**Densities of states near the Fermi level for crystals of two elements**

The densities of states near the Fermi level given below for 8 crystals of two elements were obtained from LDA calculations performed with FLEUR. Prior to these calculations, the geometries were optimised with r2SCAN. The mean atomic mass is fixed by the chemical formula and is therefore not a result of the calculations.

```
crystal     structure  mean atomic mass (u)  DOS within 0.2 eV of the Fermi level (states/eV per atom)
Al3Ir            R-3m                    68                                                        0.4
ReB2             Pmmn                    69                                                        0.3
Rh2As    antifluorite                    94                                                        0.4
YIn3       Cu3Au type                   108                                                        0.5
In6Rh          P4/mmm                   113                                                        0.5
W2C             P-31m                   127                                                        0.6
TaMo             Cmmm                   138                                                        0.7
WMo              Cmmm                   140                                                        0.6
```

Across the table, the density of states near the Fermi level is highest for TaMo (0.7 states/eV per atom) and lowest for ReB2 (0.3 states/eV per atom). On the whole, the mean atomic mass tends to be higher where the density of states near the Fermi level is higher. Al3Ir and ReB2 provide a counterexample. The density of states near the Fermi level of Al3Ir is higher (0.4 states/eV per atom against 0.3 states/eV per atom), but the mean atomic mass of Al3Ir is lower (68 u against 69 u).